Results for electronic permittivity, minimum optical phonon frequency, maximum zone-centre phonon frequency without LO shift and minimum direct gap of crystals that contain carbon

For 16 crystals that contain carbon, the electronic permittivity, minimum optical phonon frequency, maximum zone-centre phonon frequency without LO shift and minimum direct gap were calculated with PBE using Quantum ESPRESSO, and the values are given below.

| crystal | electronic relative permittivity | min. optical phonon at Γ (cm⁻¹) | max. phonon at Γ, no LO shift (cm⁻¹) | minimum direct gap (eV) |
|---|---|---|---|---|
| CaCO3 (Ama2) | 2.724 | 94.48 | 1512.2 | 4.925 |
| CdCO3 (R-3c) | 3.352 | 92.76 | 1353.6 | 3.575 |
| MgCN2 (R-3m) | 3.364 | 248.50 | 2124.8 | 4.640 |
| LiAlC (P6_3/mmc) | 9.736 | -109.68 | 738.5 | 1.820 |
| MgC2 (I4/mmm) | 4.434 | 123.52 | 1906.0 | 3.505 |
| BC2N (P222_1) | 5.629 | 689.92 | 1226.8 | 2.135 |
| SnCO4 (I-4) | 3.478 | 149.89 | 940.7 | 3.242 |
| CO2 (P6_322) | 3.068 | -291.77 | 1295.2 | 5.764 |
| K2CO3 (P6_3/mmc) | 2.260 | 42.15 | 1358.6 | 3.313 |
| Li2CO3 (C2/c) | 2.384 | 98.73 | 1436.9 | 5.241 |
| LiBC (P6_3/mmc) | 11.571 | 170.55 | 1165.2 | 1.371 |
| CaCN2 (R-3m) | 3.344 | 235.66 | 2029.5 | 4.373 |
| KSrCO3F (P-6m2) | 2.308 | 67.66 | 1403.2 | 4.135 |
| SiC7 (P-43m) | 6.430 | 527.12 | 1213.2 | 2.908 |
| BC2N (Pmm2) | 5.745 | 702.01 | 1215.9 | 1.901 |
| GeSiC2 (P-4m2) | 7.572 | 281.23 | 764.5 | 1.864 |

Where the electronic permittivity is higher, the minimum direct gap is mostly smaller. Against the trend, a higher electronic permittivity is found for MgCN2 than for K2CO3 (3.364 and 2.260), whereas the minimum direct gap of MgCN2 is larger: 4.640 eV, compared with 3.313 eV. The mean electronic permittivity is 7.897 for the 3 crystals that contain lithium and 4.131 for all others.

A negative entry in the phonon frequency table is to be read as an imaginary frequency, and its presence shows that the structure is unstable in this form.